For 9 crystals of space group Immm, the net spin moment per atom and density were calculated with PBE, using Quantum ESPRESSO 7.5, and are listed below. Unlike the other columns, the mean atomic mass comes directly from the formula.

| crystal | net moment per atom (μB) | mean atomic mass (u) | density (g/cm³) |
|---|---|---|---|
| Ni2Pd | 0.595 | 74.6 | 9.899 |
| Pt2RhIrO8 | 0.054 | 67.8 | 10.187 |
| CsFeS2 | 0.000 | 63.2 | 3.502 |
| HfMo3O8 | 0.498 | 49.5 | 6.911 |
| Zr2VCN2 | 0.024 | 45.6 | 6.666 |
| HfV3O8 | 0.250 | 38.3 | 5.965 |
| Ti2CrN3 | 0.331 | 31.6 | 5.631 |
| Sc3FeC4 | 0.073 | 29.8 | 4.454 |
| AlFeF5 | 0.571 | 25.4 | 3.438 |

Crystals with a higher mean atomic mass tend to have a higher density. CsFeS2 and HfV3O8 depart from this tendency. The mean atomic mass of CsFeS2 is higher (63.2 u against 38.3 u), but its density is lower (3.502 g/cm³ against 5.965 g/cm³). CsFeS2 has the heavier atoms, yet it is less dense than HfV3O8. Its atoms take up more room, 29.976 Å³ per atom against 10.655 Å³. Since density is mean atomic mass divided by volume per atom, this accounts for the difference. In the table, the density of Pt2RhIrO8 (10.187 g/cm³) is the highest, and that of AlFeF5 (3.438 g/cm³) the lowest.